Numerical experiment: maximum zone-centre phonon frequency without LO shift, minimum optical phonon frequency and density of crystals that contain phosphorus

The table lists the maximum zone-centre phonon frequency without LO shift, minimum optical phonon frequency and density of 8 crystals that contain phosphorus, all calculated with rVV10 in the unnamed plane-wave code.

```
crystal,structure,"max. phonon at Γ, no LO shift (cm⁻¹)",min. optical phonon at Γ (cm⁻¹),density (g/cm³)
YInP2,P4/mmm,258.0,38,4.8
MnFePBr,Pmm2,366.7,95,4.9
PTeS2,P1,439.1,41,3.2
GaAsP2S6,R3,510.1,35,2.9
Al2In2P3N,Pmm2,613.5,66,3.9
Al2B2PN3,P-6m2,1063.9,-525,2.0
B3PN2,P6_3/mmc,1518.8,-370,2.2
PH20C20S12O4F6,P-1,3086.1,36,1.9
```

The density ranges from 1.9 g/cm³ for PH20C20S12O4F6 to 4.9 g/cm³ for MnFePBr. Sorting the table by maximum zone-centre phonon frequency without LO shift shows the density decreasing for the most part. A departure from this is found for MnFePBr and YInP2. Although the maximum zone-centre phonon frequency without LO shift of MnFePBr is higher (366.7 cm⁻¹ versus 258.0 cm⁻¹), its density is higher (4.9 g/cm³ versus 4.8 g/cm³).

Any negative phonon frequency in the table is to be read as an imaginary frequency. It indicates that the structure is unstable in this form.